A comparison of defect formation energy, outward shift of the neighbours and maximum shift of a host atom among point defects in crystals that contain arsenic

The defect formation energy, outward shift of the neighbours and maximum shift of a host atom shown below for 9 point defects in crystals that contain arsenic were calculated with PBEsol, with every run done in the unnamed plane-wave code.

<table>
<tr><th>crystal</th><th>crystal structure</th><th>defect</th><th>defect formation energy (eV)</th><th>mean outward shift of neighbours (Å)</th><th>max. shift of a host atom (Å)</th></tr>
<tr><td>GaInAsP</td><td>Pmm2</td><td>As-on-P antisite, cell of 32 atoms</td><td>0.088</td><td>0.066</td><td>0.070</td></tr>
<tr><td>BaZnAsF</td><td>P4/nmm</td><td>Zn vacancy, cell of 31 atoms</td><td>1.747</td><td>-0.026</td><td>0.084</td></tr>
<tr><td>Ga3As2P</td><td>Imm2</td><td>P-on-Ga antisite (next to 3 As and 1 P), cell of 30 atoms</td><td>2.504</td><td>0.048</td><td>0.084</td></tr>
<tr><td>Ca4In4SbAs3</td><td>R3m</td><td>Ca vacancy (site 2 of 2), cell of 23 atoms</td><td>2.839</td><td>0.019</td><td>0.194</td></tr>
<tr><td>Ga3AlAs4</td><td>P-4m2</td><td>Ga vacancy (site 1 of 2), +1% biaxial strain in the (001) plane, cell of 31 atoms</td><td>3.352</td><td>-0.212</td><td>0.230</td></tr>
<tr><td>In7Sb2As5</td><td>Immm</td><td>As vacancy (site 1 of 3), cell of 27 atoms</td><td>0.238</td><td>0.195</td><td>0.237</td></tr>
<tr><td>Sr2As</td><td>I4/mmm</td><td>Sr vacancy (9-fold site), cell of 29 atoms</td><td>0.022</td><td>0.117</td><td>0.308</td></tr>
<tr><td>AlInSbAs</td><td>P3m1</td><td>In vacancy, cell of 35 atoms</td><td>3.057</td><td>-0.347</td><td>0.383</td></tr>
<tr><td>Al3SbAsP</td><td>Cm</td><td>Al-on-Sb antisite, cell of 54 atoms</td><td>2.340</td><td>-0.085</td><td>0.419</td></tr>
</table>

The As vacancy in In7Sb2As5 has the largest outward shift of the neighbours in the set, at 0.195 Å, while the smallest outward shift of the neighbours belongs to the In vacancy in AlInSbAs, at -0.347 Å. In this set, a higher defect formation energy generally comes with a smaller outward shift of the neighbours, although the relation is not strict. The rule does not hold for every pair. Although the P-on-Ga antisite in Ga3As2P has the higher defect formation energy (2.504 eV, compared with 1.747 eV for the Zn vacancy in BaZnAsF), its outward shift of the neighbours of 0.048 Å is larger than the -0.026 Å of the Zn vacancy in BaZnAsF. If we split the table into crystals that contain aluminium and those that do not, the 3 in the first group have a mean outward shift of the neighbours of -0.215 Å and the rest a mean of 0.070 Å.

The defect energies are given for neutral defects, with atoms exchanged with the pure elements.